Elemental crystals: density and volume per atom

The table below lists the density and volume per atom of 9 elemental crystals. All values were calculated with RPBE in VASP.

<table>
<tr><th>crystal</th><th>density (g/cm³)</th><th>volume per atom (Å³)</th></tr>
<tr><td>Ge (Cmmm)</td><td>6.05</td><td>19.9</td></tr>
<tr><td>Cu (diamond)</td><td>5.21</td><td>20.2</td></tr>
<tr><td>Tc (fcc)</td><td>10.98</td><td>14.7</td></tr>
<tr><td>Ga (fcc)</td><td>5.88</td><td>19.7</td></tr>
<tr><td>Ir (diamond)</td><td>14.57</td><td>21.9</td></tr>
<tr><td>Zn (diamond)</td><td>4.03</td><td>26.9</td></tr>
<tr><td>Y (bcc)</td><td>4.29</td><td>34.4</td></tr>
<tr><td>Rh (hcp)</td><td>11.90</td><td>14.4</td></tr>
<tr><td>K (fcc)</td><td>0.80</td><td>80.8</td></tr>
</table>

Among these crystals, the density is highest for Ir, where it reaches 14.57 g/cm³. It is lowest for K, at 0.80 g/cm³. There is a tendency in the table: where the volume per atom is larger, the density is usually lower. It is a tendency, not a strict law, so some crystals may not follow it. One exception is given by Ir and Ga, with values of volume per atom of 21.9 Å³ and 19.7 Å³ and values of density of 14.57 g/cm³ and 5.88 g/cm³. Here the crystal with the larger volume per atom, Ir, has the higher density. At first it may seem odd that Ir is denser than Ga while having the larger volume per atom. The explanation lies in the atoms themselves: in Ir they are heavier on average, 192.2 u against 69.7 u. Since density is mean atomic mass over volume per atom, this is enough to make Ir the denser crystal.